I run r2SCAN+rVV10 calculations in VASP 6.6.1 for 8 crystals that contain zirconium, and the table shows the resulting volume per atom, density and density of states near the Fermi level. The mean atomic mass is not a calculated result. It follows from the formula alone.

| crystal | structure | volume per atom (Å³) | density (g/cm³) | DOS within 0.2 eV of the Fermi level (states/eV per atom) | mean atomic mass (u) |
|---|---|---|---|---|---|
| ZrSi3Ge2C2 | P3m1 | 15.05 | 4.8 | 0.25 | 43.10 |
| Zr2Ge2SnC | P3m1 | 21.66 | 5.9 | 0.51 | 76.40 |
| ZrMoTe2Se2 | Pm | 25.04 | 6.6 | 0.53 | 100.05 |
| ZrTaSe4 | P-3m1 | 23.84 | 6.8 | 0.40 | 98.01 |
| ZrN | NiAs type | 12.49 | 7.0 | 0.32 | 52.62 |
| ZrPd2Si2 | I4/mmm | 15.72 | 7.6 | 0.49 | 72.05 |
| ZrHf2NiSi4 | Pm | 16.37 | 7.9 | 0.48 | 77.40 |
| ZrHfNi6 | P-6m2 | 12.58 | 10.3 | 0.23 | 77.73 |

ZrMoTe2Se2 has the highest density of states near the Fermi level in the table, 0.53 states/eV per atom, and ZrHfNi6 the lowest, 0.23 states/eV per atom. As a rule, though not a strict one, a crystal with a higher density of states near the Fermi level also has a larger volume per atom. ZrPd2Si2 and ZrTaSe4 go against this: ZrPd2Si2 has the higher density of states near the Fermi level (0.49 states/eV per atom against 0.40 states/eV per atom), yet its volume per atom is smaller, 15.72 Å³ against 23.84 Å³.